# Calculated change in volume per atom and distance to the site's neighbours of point defects in crystals that contain magnesium

The change in volume per atom and distance to the site's neighbours below were calculated for 17 point defects in crystals that contain magnesium with MACE-MPA-0, using MACE.

| crystal | crystal structure | defect | change in volume (%) | mean distance to neighbours (Å) |
|---|---|---|---|---|
| Mg4ZnO5 | Immm | N-doped, cell of 50 atoms | 0.15 | 2.08 |
| Mg2Zn3O5 | Imm2 | Mn-doped, cell of 30 atoms | 1.21 | 2.08 |
| MgO | rock salt | 6.25% F | 2.39 | 2.24 |
| Mg2SeS | R-3m | N-doped, cell of 32 atoms | −2.35 | 2.33 |
| Mg2InSbN4 | Pmn2_1 | Bi-doped, cell of 32 atoms | 2.71 | 2.35 |
| MgMnS3 | R-3 | V-doped, cell of 30 atoms | 0.61 | 2.38 |
| MgSbF5 | P2_1/c | Ag-doped, cell of 28 atoms | 6.60 | 2.41 |
| Mg4Zn3O7 | R3m | 25% Ag | 5.24 | 2.49 |
| Mg2Zn2Se3S | P3m1 | 25% Al | 0.40 | 2.50 |
| Mg2BeCd2Te5 | R3m | 6.67% As | −0.33 | 2.59 |
| Mg2CdSe2S | Cmc2_1 | 25% As | 1.96 | 2.62 |
| Mg3Se2S | P3m1 | Sb-doped, cell of 24 atoms | 4.35 | 2.72 |
| Mg5ZnSe6 | P4/mmm | Ga-doped, cell of 48 atoms | 0.34 | 2.76 |
| MgSnAs2 | I-42d | Sb-doped, cell of 32 atoms | 1.52 | 2.77 |
| MgSe | wurtzite | I-doped, cell of 72 atoms | 0.23 | 3.01 |
| Mg | hcp | 6.25% Si | −2.80 | 3.11 |
| Mg7V | Fm-3m | 14.3% Na | 2.85 | 3.16 |

The change in volume per atom is largest for Ag-doped MgSbF5, at 6.60 %, and smallest for Mg with 6.25% Si, at −2.80 %. Distance to the site's neighbours and change in volume per atom are not clearly related in these data. N-doped Mg2SeS and Bi-doped Mg2InSbN4 have nearly the same distance to the site's neighbours (2.33 Å and 2.35 Å) but clearly different changes in volume per atom (−2.35 % and 2.71 %).